Table of maximum gap near the Fermi level, distance to the site's neighbours and change in volume per atom for point defects in crystals that contain silicon

This table covers 6 point defects in crystals that contain silicon. For each crystal it gives the maximum gap near the Fermi level, distance to the site's neighbours and change in volume per atom. The values come from calculations with WC, run in SIESTA.

```
crystal     crystal structure                                               defect  max. gap near the Fermi level (eV)  mean distance to neighbours (Å)  change in volume (%)
SiO2                       C2                           Ga-doped, cell of 24 atoms                                5.54                           1.8443                 −1.22
HfTi2SiO8                  Pm                                              6.25% F                                1.91                           2.1771                  1.40
La3Si2N3O4               Immm                                                25% F                                0.68                           2.6667                  4.16
SiGe                     Amm2  6.25% Sb, +1.5% biaxial strain in the (10-10) plane                                0.21                           2.6298                  0.92
Si3N4                  P6_3/m                                              6.25% C                                2.84                           1.8111                  1.39
SiC                    P6_3mc                                              6.25% B                                1.98                           1.7656                 −2.02
```

In most cases, the crystal with the larger distance to the site's neighbours also has the larger change in volume per atom. Compare Ga-doped SiO2 with Si3N4 with 6.25% C. The distance to the site's neighbours is larger for Ga-doped SiO2 (1.8443 Å against 1.8111 Å). The change in volume per atom is smaller for Ga-doped SiO2 (−1.22 % against 1.39 %). This runs against the tendency.

The change in volume per atom ranges from −2.02 % for SiC with 6.25% B to 4.16 % for La3Si2N3O4 with 25% F. Ga-doped SiO2 and Si3N4 with 6.25% C have nearly the same distance to the site's neighbours, 1.8443 Å and 1.8111 Å. Their change in volume per atom differs clearly, with −1.22 % against 1.39 %.